**Table of effective electron mass, formation energy and mean nearest-neighbour distance for crystals of space group Cm**

The table lists effective electron mass, formation energy and mean nearest-neighbour distance for 10 crystals of space group Cm, calculated with r2SCAN in VASP 6.6.1. These results say nothing about whether every crystal listed can be made. Some have only been proposed on paper.

```
crystal        electron mass (mₑ)  formation energy (eV/atom)  mean nearest-neighbour distance (Å)
AlIn4AsP4                   0.093                      -0.433                               2.4905
HfGa2MoO8                   2.151                      -2.475                               1.8701
AlGa3InAs4P                 0.075                      -0.476                               2.4413
Mg2Zn3O5                    0.276                      -2.156                               1.9658
AlGa2In2SbAs4               0.045                      -0.398                               2.5076
AlGa4Sb4As                  0.042                      -0.263                               2.5826
ZrTi2GeO8                   1.201                      -3.038                               1.9162
BaSr3Sn2O8                  0.394                      -2.659                               2.1762
GaBiO3                      0.384                      -1.703                               1.9594
Sc2GeSnO7                   0.517                      -2.716                               1.8768
```

The largest mean nearest-neighbour distance belongs to AlGa4Sb4As, at 2.5826 Å, and the smallest mean nearest-neighbour distance to HfGa2MoO8, at 1.8701 Å. A larger mean nearest-neighbour distance generally goes with a smaller effective electron mass here, though not in every case. An exception: AlIn4AsP4 has a larger mean nearest-neighbour distance than AlGa3InAs4P (2.4905 Å against 2.4413 Å), yet its effective electron mass is larger (0.093 mₑ against 0.075 mₑ). HfGa2MoO8 and Sc2GeSnO7 have nearly the same mean nearest-neighbour distance (1.8701 Å and 1.8768 Å) but clearly different effective electron masses (2.151 mₑ and 0.517 mₑ).